### Crystals that contain manganese: maximum atomic spin moments

The maximum atomic spin moments given here for 12 crystals that contain manganese are computed values. They come from MS2 calculations carried out with VASP. The atomic positions and cell shapes were taken from a prior PBEsol relaxation. The mean atomic mass is given for reference. It is obtained from the formula, not from the calculations.

```
crystal            mean atomic mass (u)  max. spin moment of an atom (μB)
MnGa2SiO6 (P-6m2)                  31.8                             4.200
VMnBi2Br2 (Pm)                    113.9                             4.149
LiMnPd2 (Heusler)                  68.7                             3.984
MnCrSeS (P3m1)                     54.5                             3.978
MnAs (P6_3/mmc)                    64.9                             3.652
MnNi6Pd5 (P4/mmm)                  78.3                             3.551
MnFeNiPt (Pmmm)                    91.1                             3.497
Mn3Sn (I4/mmm)                     70.9                             3.406
MnFeCoNi (Pmmm)                    57.1                             3.030
YMn2Al3 (P6/mmm)                   46.6                             2.942
MnAs (NiAs type)                   64.9                             2.840
MnGa2Co (P4/mmm)                   63.3                             2.390
```

Of all crystals listed, MnGa2SiO6 has the largest maximum atomic spin moment (4.200 μB). MnGa2Co has the smallest maximum atomic spin moment (2.390 μB). Mean atomic mass and maximum atomic spin moment show no clear relation in this table.